# Mean nearest-neighbour distance and density of crystals that contain titanium

Calculations with rigid-ion Morse in LAMMPS 22 Jul 2025 give the mean nearest-neighbour distance and density of the 8 crystals that contain titanium listed in the table below.

<table>
<tr><th>crystal</th><th>mean nearest-neighbour distance (Å)</th><th>density (g/cm³)</th></tr>
<tr><td>Ba4Zr3TiO12 (Im-3m)</td><td>2.223</td><td>6.2</td></tr>
<tr><td>TiGeO4 (P2_1/c)</td><td>1.906</td><td>5.1</td></tr>
<tr><td>Ti3GeO8 (Cm)</td><td>1.891</td><td>4.3</td></tr>
<tr><td>TiO2 (P3_221)</td><td>1.780</td><td>2.3</td></tr>
<tr><td>TiO2 (fluorite)</td><td>2.132</td><td>4.4</td></tr>
<tr><td>TiNiO3 (R-3)</td><td>1.924</td><td>4.9</td></tr>
<tr><td>Sr3Zr2TiO9 (Cmmm)</td><td>2.169</td><td>5.2</td></tr>
<tr><td>Sr3ZrTi2O9 (Cmmm)</td><td>2.122</td><td>5.1</td></tr>
</table>

The density spans a range from 2.3 g/cm³ for TiO2 (P3_221) up to 6.2 g/cm³ for Ba4Zr3TiO12. On the whole, the density is higher where the mean nearest-neighbour distance is larger. This is a tendency, not a strict law. Exceptions exist, and TiO2 (fluorite) and TiGeO4 provide one. Although TiO2 (fluorite) has the larger mean nearest-neighbour distance of the two, 2.132 Å against 1.906 Å, its density of 4.4 g/cm³ is lower than that of TiGeO4, 5.1 g/cm³. If we separate the 3 crystals that contain zirconium from the rest, the mean density is 5.5 g/cm³ in the first group and 4.2 g/cm³ in the second.